**Lead-doped crystals, calculated substitution energy, distance to the site's neighbours, maximum gap near the Fermi level and maximum atomic spin moment**

Calculated values of substitution energy, distance to the site's neighbours, maximum gap near the Fermi level and maximum atomic spin moment for 8 lead-doped crystals follow. Method: HSE06. Program: unnamed code.

```
crystal     crystal structure                      defect  substitution energy (eV)  mean distance to neighbours (Å)  max. gap near the Fermi level (eV)  max. spin moment of an atom (μB)
GeNi2O4                spinel  Pb-doped, cell of 28 atoms                      3.49                           2.0402                                2.22                             1.732
CaAl2O4                P2_1/m  Pb-doped, cell of 28 atoms                      8.53                           2.2381                                2.07                             0.214
Sc6TeO12                  R-3  Pb-doped, cell of 38 atoms                      8.67                           2.2969                                2.14                             0.218
SrSc2O4                  Cmcm  Pb-doped, cell of 42 atoms                      8.24                           2.3221                                1.73                             0.193
In2Si2O7                 C2/m  Pb-doped, cell of 33 atoms                      2.71                           2.3458                                2.21                             0.232
Y2O3                     Ia-3  Pb-doped, cell of 40 atoms                      7.99                           2.3590                                2.91                             0.222
Zn2AlCuTe4              I-42m  Pb-doped, cell of 40 atoms                      1.74                           2.9659                                1.06                             0.114
Ga2Te5                   I4/m  Pb-doped, cell of 56 atoms                      1.18                           2.9900                                0.65                             0.120
```

Where the maximum atomic spin moment is larger, the maximum gap near the Fermi level is mostly larger as well. Against this, Pb-doped GeNi2O4 has a larger maximum atomic spin moment than Pb-doped Y2O3 (1.732 μB against 0.222 μB) but a smaller maximum gap near the Fermi level (2.22 eV against 2.91 eV). The maximum atomic spin moment is largest for Pb-doped GeNi2O4 and smallest for Pb-doped Zn2AlCuTe4, at 1.732 μB and 0.114 μB.

The defects are neutral, and their energies refer to atoms exchanged with the pure elements.